Results for point defects in crystals that contain platinum: defect formation energy and maximum shift of a host atom

The table lists the defect formation energy and maximum shift of a host atom of 7 point defects in crystals that contain platinum, calculated with PBEsol in VASP.

```
crystal   crystal structure                                                       defect  defect formation energy (eV)  max. shift of a host atom (Å)
FePt                 P4/mmm                          Fe-on-Pt antisite, cell of 32 atoms                           1.2                           0.04
CoNiPt                 P3m1                                 Ni vacancy, cell of 26 atoms                           1.7                           0.03
Al4Ni3Pt             P4/mmm                  Al vacancy (13-fold site), cell of 31 atoms                           2.0                           0.09
Pt2TeSe3                  –  Pt vacancy (next to 3 Se and 3 Te), sheet, cell of 23 atoms                           2.3                           0.99
LiCdPtSn              F-43m                          Sn-on-Pt antisite, cell of 32 atoms                           2.4                           0.24
KPt2S3                 R-3m                           Pt-on-S antisite, cell of 24 atoms                           2.9                           0.19
Pt2Si                 P-62m            Si-on-Pt antisite (4-fold site), cell of 27 atoms                           4.3                           0.87
```

Where the maximum shift of a host atom is larger, the defect formation energy is usually higher too. Compare the Pt vacancy in Pt2TeSe3 with the Pt-on-S antisite in KPt2S3: the maximum shift of a host atom is 0.99 Å against 0.19 Å, while the defect formation energy is 2.3 eV against 2.9 eV, so the Pt vacancy in Pt2TeSe3 has the lower defect formation energy despite the larger maximum shift of a host atom.

The defects carry no charge, and the energies assume exchange of atoms with the pure elements.